## Computed distance to the site's neighbours and maximum gap near the Fermi level for a set of point defects in crystals that contain selenium

Listed below are the distance to the site's neighbours and maximum gap near the Fermi level of 8 point defects in crystals that contain selenium, as obtained from calculations at the PBE level with the unnamed plane-wave code.

```
crystal        crystal structure                                                               defect  mean distance to neighbours (Å)  max. gap near the Fermi level (eV)
Ba3SrH6Se12N2                P-6                                            S-doped, cell of 24 atoms                           1.6642                                 0.7
TeSe                          C2                                            P-doped, cell of 36 atoms                           2.3069                                 0.2
Sn3Se2S4                       –                                    Al-doped, sheet, cell of 36 atoms                           2.5225                                 1.1
BiSbTe2Se                    P-1                                            P-doped, cell of 30 atoms                           2.6979                                 0.4
AlAgSe2               I2_12_12_1  Hg-doped, −1.5% biaxial strain in the (100) plane, cell of 32 atoms                           2.8186                                 0.8
In8TeSeS6                     Cm                                                             6.25% Sn                           2.8276                                 0.5
WSeS                           –                                     I-doped, sheet, cell of 36 atoms                           2.8361                                 1.5
Zn3Hg2PbSe6                   Cm                                           Tl-doped, cell of 36 atoms                           2.8792                                 0.5
```

With a maximum gap near the Fermi level of 1.5 eV, I-doped WSeS stands at the top of the set. P-doped TeSe stands at the bottom, with 0.2 eV. For the crystals listed, distance to the site's neighbours and maximum gap near the Fermi level appear to be unrelated, at least in any clear way. Of the crystals in the table, 3 contain tellurium. Their maximum gap near the Fermi level averages 0.4 eV, against 0.9 eV for the others.